# Exercise: comparing density and band gap across crystals that contain oxygen

We start from a table of 12 crystals that contain oxygen. The columns give the density and band gap, which were obtained from PBE+rVV10L calculations run in VASP.

```
crystal,structure,density (g/cm³),band gap (eV)
GaCuO2,P4/mmm,6.66,0.000
PbTiO3,cubic perovskite,8.18,1.597
SrTiO3,cubic perovskite,5.02,1.784
BaSnO3,cubic perovskite,6.96,0.458
HfTiPb2O6,P4/mmm,9.23,1.630
InWO3,cubic perovskite,9.00,0.000
ZrHfO4,P-4m2,8.21,4.243
Ba2TiTaO6,P4/mmm,7.35,0.000
MgO,rock salt,3.53,4.528
Ba3Hf2PbO9,P4/mmm,8.15,0.749
Hf2N2O,Cmc2_1,6.62,3.220
Ba2ZrTaO6,P4/mmm,7.42,0.000
```

The highest density in the table belongs to HfTiPb2O6 (9.23 g/cm³). The lowest belongs to MgO (3.53 g/cm³). In this set of crystals, knowing the density tells us little about the band gap. PbTiO3 and ZrHfO4 are close in density (8.18 g/cm³ and 8.21 g/cm³) and still differ clearly in band gap (1.597 eV and 4.243 eV). If we pick out the 3 crystals that contain lead, their mean density is 8.52 g/cm³, compared with 6.75 g/cm³ for the remaining ones.